### Volume per atom, density and minimum direct gap across a set of crystals of space group Amm2 that contain oxygen

For 15 crystals of space group Amm2 that contain oxygen we list here the volume per atom, density and minimum direct gap, which were obtained from calculations with PBEsol, carried out in GPAW. The mean atomic mass in the table is not a result of the calculations but follows directly from the chemical formula.

| crystal | volume per atom (Å³) | density (g/cm³) | minimum direct gap (eV) | mean atomic mass (u) |
|---|---|---|---|---|
| RbKAu2O4 | 20.583 | 5.9 | 1.83 | 73 |
| Ba3SnO4 | 19.918 | 6.2 | 2.26 | 74 |
| NbGe2SbO6 | 15.039 | 5.0 | 1.76 | 46 |
| HfPbO3 | 14.252 | 10.1 | 2.76 | 87 |
| KLaHf2O6 | 13.829 | 7.6 | 3.68 | 63 |
| KYHf2O6 | 13.758 | 7.0 | 4.43 | 58 |
| KScHf2O6 | 13.733 | 6.5 | 3.71 | 54 |
| CaZn3O4 | 13.559 | 4.6 | 1.19 | 38 |
| Mg3CdO4 | 13.509 | 3.8 | 1.71 | 31 |
| RbNbO3 | 13.476 | 5.6 | 3.14 | 45 |
| PbTiO3 | 12.374 | 8.1 | 2.26 | 61 |
| ZnCdGe4O10 | 11.296 | 5.8 | 1.26 | 39 |
| ZrHf3O8 | 10.944 | 9.5 | 4.41 | 63 |
| ZrHf2SiO8 | 10.653 | 7.8 | 3.48 | 50 |
| Zr2HfSiO8 | 10.583 | 6.8 | 3.54 | 43 |

Comparing the density with the minimum direct gap, one finds that the two mostly rise together, a higher density going with a larger minimum direct gap in most of the table. Compare HfPbO3 and KYHf2O6. Although the density of HfPbO3 is higher (10.1 g/cm³ against 7.0 g/cm³), its minimum direct gap (2.76 eV) is smaller than the 4.43 eV of KYHf2O6. The largest minimum direct gap in the table belongs to KYHf2O6 and the smallest to CaZn3O4, the two values being 4.43 eV and 1.19 eV. Grouping the crystals shows a mean minimum direct gap of 3.72 eV for the 7 that contain hafnium, set against 1.93 eV for all the others.

Calculations of this kind do not show whether all of these crystals can actually be made, and some of them exist only on paper.